## Table of volume per atom, bulk modulus, minimum optical phonon frequency and formation energy: crystals that contain arsenic

Each row gives the calculated volume per atom, bulk modulus, minimum optical phonon frequency and formation energy of one of 14 crystals that contain arsenic (PBEsol, the unnamed code).

| crystal | structure | volume per atom (Å³) | bulk modulus (GPa) | min. optical phonon at Γ (cm⁻¹) | formation energy (eV/atom) |
|---|---|---|---|---|---|
| Al2In4As3P3 | Cm | 24.87 | 66.8 | 42.8 | -0.29 |
| Al2GaIn2As5 | R3m | 24.87 | 63.8 | 34.5 | -0.29 |
| AlGaInAs3 | P3m1 | 24.50 | 64.6 | 43.6 | -0.29 |
| AlGa5BiAs5 | P3m1 | 24.09 | 62.8 | 25.3 | -0.22 |
| AlInAsP | Pmm2 | 23.99 | 69.9 | 76.8 | -0.34 |
| Al3GaInAs5 | R3m | 23.82 | 67.6 | 38.6 | -0.35 |
| Ga5InAs6 | P3m1 | 23.57 | 64.3 | 33.2 | -0.27 |
| SbAs3 | Pm | 23.29 | 51.5 | 63.3 | 0.02 |
| Sc2AsSe | R-3m | 19.78 | 89.7 | 161.6 | -1.60 |
| NaScZn4As4 | P2/m | 19.08 | 66.0 | 60.4 | -0.46 |
| FeAsI | Pmn2_1 | 18.72 | 96.7 | 115.5 | -0.12 |
| CaGaAsO | P6_3mc | 18.59 | 67.5 | 55.0 | -1.64 |
| Mg3Ni3As4 | P-43m | 18.04 | 89.2 | 73.9 | -0.29 |
| WSiAs | P4/nmm | 15.19 | 185.2 | 115.0 | -0.15 |

Crystals with a higher minimum optical phonon frequency mostly have a higher bulk modulus as well. SbAs3 goes against this: its minimum optical phonon frequency is higher than that of Al3GaInAs5 (63.3 cm⁻¹ against 38.6 cm⁻¹), yet its bulk modulus is lower (51.5 GPa against 67.6 GPa). Whether every crystal here can be made is not shown by such calculations, and some exist only on paper.